**Table of elastic constant C44 and volume per atom: crystals of space group R3m that contain sulfur**

For 7 crystals of space group R3m that contain sulfur, the elastic constant C44 and volume per atom were calculated with PET-OMat-S+D3(BJ) using UPET 0.3.1, and the table gives the results.

```
crystal     C44 (GPa)  volume per atom (Å³)
Zn3BeSeS3          33                 18.69
Zn7Se2S5           27                 20.34
Mo2TeSeS2          21                 19.41
Cd4HgS5            14                 25.34
MoTeS              14                 20.34
Hg5TeSe2S2         10                 29.12
CdSnS2              0                 27.37
```

In most pairs, the crystal with the larger volume per atom has the lower elastic constant C44. The tendency fails for Zn7Se2S5 and Mo2TeSeS2. Although Zn7Se2S5 has the larger volume per atom, 20.34 Å³ against 19.41 Å³, its elastic constant C44 of 27 GPa is higher than the 21 GPa of Mo2TeSeS2.